Table of mean nearest-neighbour distance, electron affinity, band gap and surface energy: films that contain fluorine

For 10 films that contain fluorine we have calculated the mean nearest-neighbour distance, electron affinity, band gap and surface energy with r2SCAN, and the runs were done in the unnamed plane-wave code. The results are tabulated below.

```
crystal         crystal structure    film  mean nearest-neighbour distance (Å)  electron affinity (eV)  band gap (eV)  surface energy (J/m²)
La2SeNF(110)                 C2/m  11.4 Å                                2.461                   2.316           2.33                  0.916
ZnSnF6(10-10)                 R-3   7.6 Å                                1.928                   5.841           3.00                  0.814
NaMgF3(001)                  Pnma  10.7 Å                                2.015                   1.559           6.84                  0.786
MgFeF4(100)                  Cmmm   6.7 Å                                1.957                   4.401           0.99                  0.645
SrGeF6(110)                 Fm-3m   8.9 Å                                1.868                   2.570           5.56                  0.597
K2NaAlF6(110)               Fm-3m  11.5 Å                                2.024                   1.446           6.43                  0.592
KCaCO3F(11-20)              P-6m2  12.9 Å                                1.764                   1.332           4.68                  0.538
BaZnF4(010)                Cmc2_1   7.3 Å                                2.096                   2.235           5.40                  0.333
Li2TiF6(001)             P4_2/mnm   9.1 Å                                1.880                   3.673           5.17                  0.307
MoBiF6(10-10)                 R-3   4.9 Å                                2.067                   3.406           1.98                  0.288
```

The highest surface energy in the table belongs to La2SeNF(110) (0.916 J/m²), and the lowest to MoBiF6(10-10) (0.288 J/m²). In this table there is no clear relation between surface energy and electron affinity.